We calculate maximum atomic spin moment and gap between filled and empty levels for 10 tantalum vacancies with PBEsol, running Quantum ESPRESSO 7.5, and list the results below.

```
crystal     crystal structure                                      defect  max. spin moment of an atom (μB)  gap between filled and empty levels (eV)
YScTa2O8                   P2  Ta vacancy (site 1 of 2), cell of 23 atoms                              0.72                                     0.000
TaSbO5                   Amm2                Ta vacancy, cell of 27 atoms                              1.18                                     0.000
LaYTa2O8                   C2  Ta vacancy (site 2 of 2), cell of 23 atoms                              0.27                                     0.471
Ta3NbO10                   P1  Ta vacancy (site 1 of 3), cell of 27 atoms                              0.29                                     1.211
LiTaGeO5                 C2/c                Ta vacancy, cell of 31 atoms                              0.72                                     0.098
LiTaO3                    R3c                Ta vacancy, cell of 39 atoms                              0.83                                     0.000
NaTaGeO5                 C2/c                Ta vacancy, cell of 31 atoms                              0.94                                     0.208
Ba2TaAlO6              P4/mmm                Ta vacancy, cell of 39 atoms                              0.47                                     0.000
BaLi2Ta2O7             I4/mmm                Ta vacancy, cell of 23 atoms                              0.98                                     0.000
LaTaO4                 P2_1/c                Ta vacancy, cell of 23 atoms                              0.26                                     0.824
```

We see a general tendency for a larger gap between filled and empty levels to go with a smaller maximum atomic spin moment. Not every pair follows the pattern. For the Ta vacancy in NaTaGeO5 and the Ta vacancy in Ba2TaAlO6, the gaps between filled and empty levels are 0.208 eV and 0.000 eV, so the Ta vacancy in NaTaGeO5 has the larger gap between filled and empty levels, yet the maximum atomic spin moments are 0.94 μB and 0.47 μB, and the maximum atomic spin moment of the Ta vacancy in NaTaGeO5 is the larger one.